Using GPAW at the HSE06@PBE level, we have calculated the maximum atomic spin moment and maximum gap near the Fermi level of 12 carbon-doped crystals. The results are collected in the table below. All structures had been optimised with PBEsol before the present calculations.

| crystal | crystal structure | defect | max. spin moment of an atom (μB) | max. gap near the Fermi level (eV) |
|---|---|---|---|---|
| AlN | wurtzite | C-doped, +0.75% biaxial strain in the (0001) plane, cell of 36 atoms | 0.2 | 3.5 |
| Si2N2O | Cmc2_1 | C-doped, cell of 30 atoms | 0.2 | 3.5 |
| Si3N4 | P6_3/m | C-doped, cell of 42 atoms | 0.2 | 2.8 |
| Mg2SiGeN4 | P2_1 | C-doped, cell of 32 atoms | 0.2 | 2.5 |
| TaNbAl2N4O2 | P1 | C-doped, cell of 30 atoms | 0.2 | 2.3 |
| Si3Ge3N8 | Cc | C-doped, cell of 28 atoms | 0.2 | 2.2 |
| Ge3N4 | I-43d | C-doped, cell of 28 atoms | 0.2 | 2.2 |
| Ge2SiN4 | Pm | C-doped, cell of 28 atoms | 0.2 | 2.1 |
| P3N5 | Imm2 | C-doped, cell of 32 atoms | 0.2 | 2.0 |
| MgGeN2 | Pna2_1 | C-doped, cell of 32 atoms | 0.2 | 1.8 |
| Al3GaIn2N6 | Cm | C-doped, cell of 36 atoms | 0.2 | 1.5 |
| Sn3N4 | P6_3/m | C-doped, cell of 28 atoms | 0.2 | 1.4 |

No clear relationship between the maximum gap near the Fermi level and the maximum atomic spin moment emerges from this table.